For 9 crystals of three elements, we calculated longitudinal speeds of sound with PET-OMat-S+D3(BJ) in UPET. The results are in the table. The mean atomic mass is not a calculated result. It follows from the formula.

```json
[
  {"crystal": "AlHO2 (Pa-3)", "longitudinal speed of sound (km/s)": 10.58, "mean atomic mass (u)": 15.00},
  {"crystal": "Al5As2P3 (I-4m2)", "longitudinal speed of sound (km/s)": 6.90, "mean atomic mass (u)": 37.77},
  {"crystal": "AlGaRu (Fdd2)", "longitudinal speed of sound (km/s)": 6.11, "mean atomic mass (u)": 65.92},
  {"crystal": "AlInS3 (R3c)", "longitudinal speed of sound (km/s)": 5.65, "mean atomic mass (u)": 47.60},
  {"crystal": "LuHO2 (Pa-3)", "longitudinal speed of sound (km/s)": 5.35, "mean atomic mass (u)": 51.99},
  {"crystal": "Ga2AsP (Pmn2_1)", "longitudinal speed of sound (km/s)": 5.29, "mean atomic mass (u)": 61.34},
  {"crystal": "Hf3Si3As8 (C2)", "longitudinal speed of sound (km/s)": 4.00, "mean atomic mass (u)": 87.08},
  {"crystal": "In2SbP (P3m1)", "longitudinal speed of sound (km/s)": 3.81, "mean atomic mass (u)": 95.59},
  {"crystal": "In3SbAs2 (Cm)", "longitudinal speed of sound (km/s)": 3.76, "mean atomic mass (u)": 102.68}
]
```

The highest longitudinal speed of sound is found for AlHO2 (10.58 km/s), the lowest longitudinal speed of sound for In3SbAs2 (3.76 km/s). Where the longitudinal speed of sound is higher, the mean atomic mass is usually lower. AlGaRu and LuHO2 break the trend. With 6.11 km/s, the longitudinal speed of sound of AlGaRu is higher than the 5.35 km/s of LuHO2. The mean atomic mass of AlGaRu is higher, though: 65.92 u against 51.99 u. Crystals that contain aluminium (4 of them) average 7.31 km/s in longitudinal speed of sound, the rest 4.44 km/s.